# Maximum zone-centre phonon frequency without LO shift and volume per atom calculated for crystals of the CsCl type

This table records the calculated maximum zone-centre phonon frequency without LO shift and volume per atom for 9 crystals of the CsCl type. All calculations were done with revPBE in SIESTA.

```
crystal  max. phonon at Γ, no LO shift (cm⁻¹)  volume per atom (Å³)
TiRu                                      219                14.895
TiPt                                      124                16.363
AlNi                                      279                12.322
TiFe                                      223                13.227
TiNi                                      206                13.878
HfRu                                      160                17.377
CsCl                                       67                37.807
RuSi                                      214                12.836
AlCu                                      252                13.760
```

The volume per atom ranged from 12.322 Å³ for AlNi to 37.807 Å³ for CsCl, so these two crystals had the smallest and the largest volume per atom in the set. The volume per atom and the maximum zone-centre phonon frequency without LO shift mostly ran in opposite directions: crystals with a larger volume per atom generally showed a lower maximum zone-centre phonon frequency without LO shift. Comparing AlCu with RuSi went against the tendency: the volume per atom of AlCu was larger (13.760 Å³ against 12.836 Å³), yet its maximum zone-centre phonon frequency without LO shift was higher (252 cm⁻¹ against 214 cm⁻¹).